Crystals that contain molybdenum: density and mean nearest-neighbour distance

The table holds calculated density and mean nearest-neighbour distance. It covers 19 crystals that contain molybdenum. The method is PBE, and the program is VASP. The mean atomic mass follows directly from the formula of each crystal.

| crystal | density (g/cm³) | mean nearest-neighbour distance (Å) | mean atomic mass (u) |
|---|---|---|---|
| MnMoB8 (P2/m) | 4.968 | 1.83 | 23.7 |
| Al10NiMo (P312) | 3.835 | 2.75 | 35.4 |
| Li2HfMoO6 (C2) | 5.070 | 1.97 | 38.4 |
| MoSnO4 (Cmmm) | 6.309 | 2.05 | 46.4 |
| Nb5MoN6 (Cmmm) | 8.341 | 2.18 | 53.7 |
| WMo7N8 (P2/m) | 9.944 | 2.17 | 60.5 |
| WMo7N8 (Cm) | 9.880 | 2.15 | 60.5 |
| Hf2Ti2MoN5 (Imm2) | 9.697 | 2.17 | 61.9 |
| MoSi (Cmmm) | 7.112 | 2.53 | 62.0 |
| Ti2Co3Mo3 (Amm2) | 8.344 | 2.54 | 70.0 |
| HfMo2SiC2 (P3m1) | 8.943 | 2.25 | 70.4 |
| HfMoN2 (P-6) | 10.789 | 2.10 | 75.6 |
| CoMo (P4/mmm) | 9.626 | 2.54 | 77.4 |
| GaMo4Se8 (F-43m) | 6.621 | 2.47 | 83.5 |
| TiNbMo4 (P2/m) | 8.998 | 2.72 | 87.4 |
| LaMo6Se8 (R-3) | 6.984 | 2.58 | 89.8 |
| NbWMo6 (Pmmm) | 10.998 | 2.75 | 106.6 |
| AlW2Mo (Imm2) | 12.956 | 2.68 | 122.7 |
| ZrHfWMo3 (R3m) | 11.201 | 2.84 | 123.6 |

Where the mean atomic mass is higher, the mean nearest-neighbour distance is usually larger too. HfMoN2 and Al10NiMo are one exception to this. The mean atomic mass of HfMoN2 is higher (75.6 u against 35.4 u). Its mean nearest-neighbour distance is smaller (2.10 Å against 2.75 Å). The mean nearest-neighbour distance ranges from 1.83 Å for MnMoB8 to 2.84 Å for ZrHfWMo3. Volumes from PBE tend to be a little too large. As a result, densities tend to be a little too low.